Using the unnamed code and PBE, I worked out the electron affinity and surface energy of 13 films with (100) faces that contain sulfur. The results are gathered in the table.

\begin{tabular}{lrrrr}
\hline
crystal & crystal structure & film & electron affinity (eV) & surface energy (J/m²) \\
\hline
AuPS4(100) & I-4 & 6.6 Å & 5.12 & -0.246 \\
ZrSO(100) & P4/nmm & 3.6 Å & 4.36 & 0.298 \\
CuAsS(100) & Pnma & 5.7 Å & 4.29 & 0.331 \\
ZnCd2Se2S(100) & I-4m2 & 6.3 Å & 4.10 & 0.334 \\
TiS2(100) & Pca2\_1 & 12.2 Å & 3.99 & 0.651 \\
CuAgAs2S2(100) & Pmn2\_1 & 5.8 Å & 3.92 & 0.265 \\
Ag2S(100) & Cmcm & 6.9 Å & 3.87 & 0.263 \\
Pb6Te2SeS3(100) & C2/m & 13.2 Å & 3.73 & 0.249 \\
Sc4Se2SO3(100) & C2 & 4.4 Å & 3.65 & 0.251 \\
La4S3N2(100) & Pnnm & 10.2 Å & 3.21 & 0.858 \\
Mg5TeSe3S(100) & Imm2 & 4.3 Å & 3.19 & 0.351 \\
SnPb4S5(100) & I4/mmm & 4.2 Å & 3.12 & 0.157 \\
NaLuSeS(100) & I4\_1md & 11.2 Å & 2.83 & 0.307 \\
\hline
\end{tabular}

Here the electron affinity and the surface energy appear to go their own ways. Nearly equal electron affinities need not mean similar surface energies. La4S3N2(100) has 3.21 eV and 0.858 J/m², Mg5TeSe3S(100) has 3.19 eV and 0.351 J/m².